Using VASP 6.6.1 and PBEsol, we calculated the volume per atom, estimated Vickers hardness and longitudinal speed of sound of 9 crystals of space group R-3m, and the table that follows lists them for each crystal.

```
crystal   volume per atom (Å³)  estimated Vickers hardness (GPa)  longitudinal speed of sound (km/s)
SiSn                    26.666                               3.1                               4.205
Si3Sn                   23.293                               6.7                               6.084
GaAs                    23.021                               6.1                               4.762
SiGe                    21.266                               8.5                               6.317
Si3Ge                   20.750                               8.8                               7.259
GaP                     20.157                               8.0                               5.991
SiGe5N8                  9.659                              27.1                               8.846
Si3Ge3N8                 9.120                              31.0                              10.001
Si5SnN8                  9.100                              31.9                              10.714
```

Of all the crystals here, Si5SnN8 has the highest estimated Vickers hardness (31.9 GPa), while SiSn has the lowest (3.1 GPa). On the whole, the estimated Vickers hardness rises along with the longitudinal speed of sound: where the longitudinal speed of sound is higher, the estimated Vickers hardness is usually higher too. You can see an exception in Si3Sn and GaP: Si3Sn has the higher longitudinal speed of sound of the two, 6.084 km/s compared with 5.991 km/s, and still its estimated Vickers hardness (6.7 GPa) is lower than that of GaP (8.0 GPa).